## Formation energy, maximum zone-centre phonon frequency without LO shift and minimum optical phonon frequency of crystals that contain antimony from calculation

We calculate the formation energy, maximum zone-centre phonon frequency without LO shift and minimum optical phonon frequency of 10 crystals that contain antimony with PBEsol, using VASP, and collect the results in the table below. Note the difference in origin: the calculations give the other values, while the formula gives the mean atomic mass.

| crystal | formation energy (eV/atom) | max. phonon at Γ, no LO shift (cm⁻¹) | min. optical phonon at Γ (cm⁻¹) | mean atomic mass (u) |
|---|---|---|---|---|
| CrSb (NiAs type) | 0.1458 | 280 | 141.8 | 86.88 |
| GaB2SbP2 (P3m1) | 0.0445 | 720 | 84.2 | 45.84 |
| NaAg2Sb (Heusler) | -0.0998 | 196 | 71.3 | 90.12 |
| CuAgPdSb (P3m1) | 0.1032 | 202 | 68.2 | 99.90 |
| Ga2InSbP2 (I-4m2) | -0.1909 | 329 | 59.7 | 73.00 |
| Al2InSbP2 (Imm2) | -0.2940 | 424 | 56.7 | 58.75 |
| In2BiSbS4 (C2/m) | -0.3321 | 218 | 56.5 | 86.08 |
| SiGeSb2O (Cc) | -0.3816 | 793 | 43.3 | 72.05 |
| Bi3SbTe3S3 (Cm) | -0.2207 | 228 | 35.5 | 122.77 |
| Li3SbTe4 (Pm-3m) | -0.2857 | 284 | -28.7 | 81.62 |

The maximum zone-centre phonon frequency without LO shift ranges from 196 cm⁻¹ for NaAg2Sb up to 793 cm⁻¹ for SiGeSb2O. As the maximum zone-centre phonon frequency without LO shift rises, the mean atomic mass tends to fall. Bi3SbTe3S3 and NaAg2Sb go against the tendency. The maximum zone-centre phonon frequency without LO shift of Bi3SbTe3S3 is higher (228 cm⁻¹, compared with 196 cm⁻¹), and still its mean atomic mass is higher: 122.77 u compared with 90.12 u.

A minus sign in front of a frequency marks it as imaginary. Imaginary frequencies show that this form of the structure is not stable.